# Crystals that contain nitrogen compared by Fermi velocity, density of states at the Fermi level, volume per atom and density

The table covers 7 crystals that contain nitrogen. For each one it lists the Fermi velocity, density of states at the Fermi level, volume per atom and density, as calculated in CP2K 2026.2 with PBE.

```
crystal          mean Fermi velocity (×10⁵ m/s)  DOS at the Fermi level (states/eV per atom)  volume per atom (Å³)  density (g/cm³)
VN (WC type)                               2.42                                          0.1                  8.62             6.26
TiN (rock salt)                            6.99                                          0.4                  9.61             5.34
Ti2CN (P4/mmm)                             5.91                                          0.3                  9.88             5.12
WN (WC type)                               7.07                                          0.5                 10.24            16.04
HfTiN2 (P-6m2)                             4.01                                          0.3                 10.62             9.95
VN (wurtzite)                              2.23                                          0.5                 10.73             5.03
ZrNbN2 (P3m1)                              2.62                                          0.8                 14.30             6.16
```

On the whole, density of states at the Fermi level and volume per atom move in the same direction here. Crystals with a higher density of states at the Fermi level mostly show a larger volume per atom. The tendency does not hold everywhere. Take TiN and HfTiN2: TiN has the higher density of states at the Fermi level, 0.4 states/eV per atom against 0.3 states/eV per atom, but its volume per atom of 9.61 Å³ is smaller than the 10.62 Å³ of HfTiN2. If we sort the table by density of states at the Fermi level, ZrNbN2 comes out on top with 0.8 states/eV per atom and VN (WC type) at the bottom with 0.1 states/eV per atom.